Band gap and net spin moment per atom computed for a set of sheets that contain chromium

The table lists the band gap and net spin moment per atom of 8 sheets that contain chromium, calculated with r2SCAN in GPAW 26.7.0. The structures were not relaxed with the method used here but with PBE.

| crystal | band gap (eV) | net moment per atom (μB) |
|---|---|---|
| CrMoGe2Se6 | 0.73 | 0.60 |
| CrI2Cl | 1.66 | 0.75 |
| CrCl3 | 2.51 | 0.75 |
| Cr2I5Cl | 1.56 | 0.75 |
| CrI3 | 1.54 | 0.75 |
| CrSe2 | 0.00 | 0.76 |
| TiCrSe3 | 0.00 | 0.80 |
| TiCrSeS2 | 0.00 | 0.80 |

As a tendency, the net spin moment per atom and the band gap move in opposite directions. An exception appears when CrI2Cl is compared with CrMoGe2Se6. With a net spin moment per atom of 0.75 μB against 0.60 μB, CrI2Cl has the larger net spin moment per atom, while its band gap (1.66 eV) is larger than that of CrMoGe2Se6 (0.73 eV). Crystals that contain selenium, 4 in number, have a mean band gap of 0.18 eV, while the rest average 1.82 eV.